Here we have calculated the Young's modulus and density for 7 crystals with the rock-salt structure, using LAK as the method and VASP as the program, and collected the results in a table.

| crystal | Young's modulus (GPa) | density (g/cm³) |
|---|---|---|
| TaC | 555 | 14.1 |
| HfN | 407 | 13.6 |
| HfC | 471 | 12.5 |
| ZnO | 200 | 6.7 |
| YN | 298 | 5.7 |
| MgO | 327 | 3.6 |
| LiBr | 44 | 3.5 |

As a rule of thumb for this table, a higher density mostly comes with a higher Young's modulus, even if not every pair of crystals follows it. An exception can be found in ZnO and MgO. With 6.7 g/cm³, ZnO has a higher density than MgO with 3.6 g/cm³, yet its Young's modulus (200 GPa) is lower than the Young's modulus of MgO (327 GPa). Of all the crystals listed, TaC has the highest density (14.1 g/cm³) and LiBr the lowest (3.5 g/cm³).